We calculated maximum shift of a host atom and maximum gap near the Fermi level for 14 lithium interstitials. The method was PBE+D3(BJ) and the program was VASP 6.6.1. The results are collected in the table below.

```
crystal,crystal structure,defect,max. shift of a host atom (Å),max. gap near the Fermi level (eV)
MgI2O6,P3,"Li interstitial, cell of 28 atoms",1.97,3.08
SbI3,P-31m,"Li interstitial, cell of 25 atoms",0.09,1.74
SbSI,Pnma,"Li interstitial, cell of 25 atoms",0.22,1.54
Ga4Se3S,P3m1,"Li interstitial, cell of 33 atoms",0.16,0.94
WS2,P6_3/mmc,"Li interstitial, cell of 25 atoms",0.94,0.85
MoSe2,P6_3/mmc,"Li interstitial, cell of 25 atoms",0.98,0.66
WMoTe2Se2,P3m1,"Li interstitial, cell of 25 atoms",0.09,0.50
WTeS,P-3m1,"Li interstitial, −2.25% biaxial strain in the (0001) plane, cell of 25 atoms",0.06,0.49
W3MoSe2S6,P3m1,"Li interstitial, cell of 37 atoms",0.14,0.48
MoSeS,P-6m2,"Li interstitial, cell of 37 atoms",1.42,0.41
Mo2TeSe3,P3m1,"Li interstitial, cell of 25 atoms",0.10,0.38
In4Se3S,P3m1,"Li interstitial, cell of 33 atoms",0.22,0.37
Sb2Te2Se,R3m,"Li interstitial, cell of 36 atoms",0.32,0.24
Bi2Te3,R-3m,"Li interstitial, +1% biaxial strain in the (0001) plane, cell of 36 atoms",0.19,0.21
```

Knowing the maximum gap near the Fermi level of a crystal here tells us little about its maximum shift of a host atom. The two are not clearly related. Averaged over the 3 crystals that contain iodine, the maximum gap near the Fermi level is 2.12 eV. Averaged over all other crystals, it is 0.50 eV. For the maximum gap near the Fermi level, the two ends of the range are the Li interstitial in MgI2O6 and the Li interstitial in Bi2Te3. The Li interstitial in MgI2O6 sits at the top with 3.08 eV, and the Li interstitial in Bi2Te3 sits at the bottom with 0.21 eV.